The maximum shift of a host atom, outward shift of the neighbours and defect formation energy of point defects in crystals that contain carbon

Using SevenNet 0.13.0 and SevenNet-l3i5, we calculated the maximum shift of a host atom, outward shift of the neighbours and defect formation energy for 12 point defects in crystals that contain carbon, and the table shows the results.

| crystal | crystal structure | defect | max. shift of a host atom (Å) | mean outward shift of neighbours (Å) | defect formation energy (eV) |
|---|---|---|---|---|---|
| Si9C | R3m | Si vacancy (site 3 of 9), cell of 39 atoms | 0.27 | -0.160 | 2.14 |
| TaSi3C4 | P3m1 | C vacancy (site 2 of 4), cell of 31 atoms | 0.36 | -0.097 | 2.00 |
| GaMo2C | P6_3/mmc | Mo vacancy, cell of 31 atoms | 0.07 | -0.007 | 1.24 |
| TiSi5C6 | P3m1 | C vacancy (site 5 of 6), cell of 47 atoms | 0.04 | -0.007 | 1.19 |
| Ti4Al2WC3 | R3m | W-on-Ti antisite (site 3 of 4), cell of 40 atoms | 0.04 | -0.006 | 0.66 |
| YCI | – | Y-on-I antisite, sheet, cell of 24 atoms | 0.56 | 0.002 | 3.26 |
| ZrTa2C3 | I4/mmm | C vacancy (next to 2 Ta and 4 Zr), cell of 29 atoms | 0.13 | 0.061 | 0.78 |
| NbWCN | Pmm2 | W vacancy, cell of 31 atoms | 0.17 | 0.069 | 2.51 |
| Ti3CN2 | I4/mmm | Ti vacancy (next to 4 C and 2 N), cell of 29 atoms | 0.15 | 0.084 | 5.54 |
| WSiC2 | P6_3mc | W-on-Si antisite, cell of 32 atoms | 0.15 | 0.124 | 1.50 |
| In2CN | R-3m | N vacancy, cell of 27 atoms | 0.14 | 0.138 | -1.87 |
| SiC | P3m1 | Si vacancy (site 5 of 5), cell of 39 atoms | 0.26 | 0.246 | 6.39 |

No crystal in the table exceeds the defect formation energy of the Si vacancy in SiC, at 6.39 eV, and none falls below that of the N vacancy in In2CN, at -1.87 eV. Look down the table and a trend appears: crystals whose maximum shift of a host atom is larger usually have a defect formation energy that is higher. Not every crystal fits. The C vacancy in TaSi3C4 has a maximum shift of a host atom of 0.36 Å and the Ti vacancy in Ti3CN2 one of 0.15 Å, so the maximum shift of a host atom of the C vacancy in TaSi3C4 is larger. Yet the defect formation energy of the C vacancy in TaSi3C4 is lower: 2.00 eV against 5.54 eV. For these defects, which are neutral, the energies are given for atoms exchanged with the pure elements.